### Results for crystals of space group P2_1/c: minimum direct gap, formation energy and mean nearest-neighbour distance

Runs in the unnamed plane-wave code with r2SCAN gave the minimum direct gap, formation energy and mean nearest-neighbour distance of the 9 crystals of space group P2_1/c listed in the table.

| crystal | minimum direct gap (eV) | formation energy (eV/atom) | mean nearest-neighbour distance (Å) |
|---|---|---|---|
| CoP2 | 0.6 | -0.5298 | 2.197 |
| AuO | 0.7 | -0.1096 | 2.013 |
| ZrS2 | 1.4 | -1.7728 | 2.547 |
| LiAgF4 | 2.0 | -1.8537 | 1.907 |
| HfTiO4 | 2.6 | -3.5195 | 1.974 |
| Ca2SnO4 | 3.2 | -2.5512 | 2.051 |
| ZrSiO4 | 3.3 | -3.1350 | 1.821 |
| ZrHfO4 | 4.3 | -3.7228 | 2.091 |
| Na2Be2O3 | 5.2 | -2.3172 | 1.796 |

At the top of the range for formation energy stood AuO with -0.1096 eV/atom, and at the bottom stood ZrHfO4 with -3.7228 eV/atom. The table showed a tendency for the minimum direct gap to be smaller in crystals whose formation energy was higher. Na2Be2O3 and HfTiO4 were one exception. Although Na2Be2O3 had the higher formation energy (-2.3172 eV/atom, against -3.5195 eV/atom for HfTiO4), its minimum direct gap of 5.2 eV was larger than the 2.6 eV of HfTiO4. Mean formation energy: -2.5592 eV/atom for the 6 crystals that contain oxygen, -1.3854 eV/atom for the others.